## Overview of the calculated distance to the site's neighbours and change in volume per atom of point defects in crystals that contain lithium

For 18 point defects in crystals that contain lithium, the distance to the site's neighbours and change in volume per atom were calculated with PBE using VASP, and the results are given in the table.

| crystal | crystal structure | defect | mean distance to neighbours (Å) | change in volume (%) |
|---|---|---|---|---|
| LiPt7 | Fm-3m | Ag-doped, cell of 32 atoms | 2.80 | 0.44 |
| Cs2LiLuCl6 | Fm-3m | Bi-doped, cell of 40 atoms | 2.72 | 1.41 |
| NaLi4Ag3S4 | P-43m | 12.5% Pb | 2.85 | 7.49 |
| Li4Zn4As3P | P-43m | Si-doped, cell of 24 atoms | 2.52 | -0.67 |
| Li2ZnCdP2 | P-4m2 | 25% Pb | 2.79 | 17.24 |
| LiInO2 | I4_1/amd | 12.5% Zn | 2.16 | 2.07 |
| Li2TaNbO6 | R-3 | Hf-doped, cell of 40 atoms | 2.07 | 1.13 |
| Li4AgF5 | R-3m | Cd-doped, cell of 40 atoms | 2.49 | 1.05 |
| LiZnSb | P4/nmm | 25% Ge, +0.5% biaxial strain in the (100) plane | 2.82 | -3.37 |
| LiScCoH5 | P4/nmm | Ti-doped, cell of 32 atoms | 2.05 | -2.54 |
| Li3P | P6_3/mmc | Si-doped, cell of 24 atoms | 2.66 | 2.26 |
| NaLiSc2Te4 | P4/mmm | 25% Br | 2.96 | -2.70 |
| LiAg3Cl4 | P-43m | 16.7% Mg | 2.41 | 1.18 |
| LiO2 | Pnnm | N-doped, cell of 24 atoms | 1.21 | 12.31 |
| Li2Se3C | P6_3/mcm | 16.7% B | 1.96 | 0.82 |
| NaLiCu2Se2 | P4mm | 25% Br | 3.39 | 19.05 |
| LiAg3 | P6_3/mmc | 16.7% Cu | 2.86 | -1.06 |
| LiFeP | P4/nmm | S-doped, cell of 24 atoms | 2.18 | -0.41 |

The largest distance to the site's neighbours in the table is found for NaLiCu2Se2 with 25% Br (3.39 Å), and the smallest distance to the site's neighbours for N-doped LiO2 (1.21 Å). For the crystals considered here, distance to the site's neighbours and change in volume per atom vary largely independently of each other. The change in volume per atom of NaLi4Ag3S4 with 12.5% Pb is 7.49 %, that of LiZnSb with 25% Ge is -3.37 %, although their distances to the site's neighbours are close, at 2.85 Å and 2.82 Å.